### Density of states near the Fermi level, density and volume per atom for a set of crystals that contain tantalum

We consider 10 crystals that contain tantalum. Their density of states near the Fermi level, density and volume per atom, given in the table, are results of r2SCAN+D3(BJ)-ATM calculations carried out in the unnamed code. It should be kept in mind that the mean atomic mass follows from the formula alone and is not a computed result.

| crystal | structure | mean atomic mass (u) | DOS within 0.2 eV of the Fermi level (states/eV per atom) | density (g/cm³) | volume per atom (Å³) |
|---|---|---|---|---|---|
| TaNbN2 | P-6m2 | 75.5 | 0.17 | 11.86 | 10.57 |
| ZrTaCN | P3m1 | 74.5 | 0.68 | 10.45 | 11.85 |
| TaSiC2 | P3m1 | 58.3 | 0.25 | 7.94 | 12.18 |
| TaO2 | P6_3/mmc | 71.0 | 0.85 | 9.47 | 12.45 |
| HfTi2Ta2Si5 | R3m | 77.7 | 0.51 | 7.60 | 16.96 |
| ZrTi2Ta2Si5 | R3m | 68.9 | 0.52 | 6.71 | 17.06 |
| TaWS4 | Cm | 82.2 | 0.35 | 7.27 | 18.76 |
| TaReTeS3 | P3m1 | 98.5 | 0.70 | 8.25 | 19.83 |
| TaMoTeS3 | P3m1 | 83.4 | 0.42 | 6.76 | 20.51 |
| TaSnS4 | P2/m | 71.3 | 0.40 | 5.34 | 22.17 |

Among these crystals, TaO2 has the highest density of states near the Fermi level and TaNbN2 the lowest. In this table, the volume per atom and the density of states near the Fermi level show no clear relation to each other.